Computed maximum atomic spin moment, degree of spin polarisation near the Fermi level and density of states near the Fermi level across crystals of four elements

Here we compare maximum atomic spin moment, degree of spin polarisation near the Fermi level and density of states near the Fermi level for 6 crystals of four elements. The values come from calculations with r2SCAN, run in VASP 6.6.1. The geometry was not relaxed here. That step used PBEsol beforehand.

| crystal | structure | max. spin moment of an atom (μB) | degree of spin polarisation (%) | DOS within 0.2 eV of the Fermi level (states/eV per atom) |
|---|---|---|---|---|
| RbVCuN2 | P-4m2 | 1.10 | 98 | 0.260 |
| TiSi2SnC2 | Imm2 | 0.95 | 44 | 0.365 |
| ScCrInC | P-6m2 | 2.35 | 10 | 0.452 |
| Ti4Cr2CN | P-3m1 | 2.70 | 9 | 0.484 |
| Co3Pd3PtW | P-4m2 | 1.61 | 44 | 0.670 |
| CeMnSbO | P4/nmm | 3.51 | 8 | 0.747 |

At the top of the range is CeMnSbO, with the largest maximum atomic spin moment: 3.51 μB. At the bottom is TiSi2SnC2, with 0.95 μB. In most cases, the degree of spin polarisation near the Fermi level is lower when the maximum atomic spin moment is larger. This is a tendency, not a law. RbVCuN2 goes against this. Its maximum atomic spin moment is larger than that of TiSi2SnC2, 1.10 μB against 0.95 μB. Yet its degree of spin polarisation near the Fermi level is higher: 98 % against 44 %.